Here we give calculated density of states near the Fermi level and Fermi velocity for 11 crystals of space group Amm2. All values come from PBE runs in VASP 6.6.1.

| crystal | DOS within 0.2 eV of the Fermi level (states/eV per atom) | mean Fermi velocity (×10⁵ m/s) |
|---|---|---|
| FeNiB2 | 0.39 | 3.426 |
| GdScSi2 | 0.62 | 3.454 |
| ZrNbAu2 | 1.13 | 2.725 |
| Ca2AgSi | 0.61 | 3.742 |
| La2CdPb | 1.39 | 1.802 |
| ZrNbZn2 | 1.13 | 2.764 |
| YVCoCu | 0.76 | 1.794 |
| LaNiC2 | 0.52 | 2.858 |
| Ca2ZnPt | 0.57 | 4.848 |
| Zr2CoAg | 0.87 | 2.131 |
| SrZrGaSb | 0.65 | 3.425 |

Of all entries, Ca2ZnPt has the highest Fermi velocity, at 4.848 ×10⁵ m/s, and YVCoCu the lowest, at 1.794 ×10⁵ m/s. Crystals with a higher density of states near the Fermi level tend to have a lower Fermi velocity. Compare GdScSi2 and LaNiC2: GdScSi2 has the higher density of states near the Fermi level, 0.62 states/eV per atom against 0.52 states/eV per atom, yet its Fermi velocity of 3.454 ×10⁵ m/s is higher than the 2.858 ×10⁵ m/s found for LaNiC2.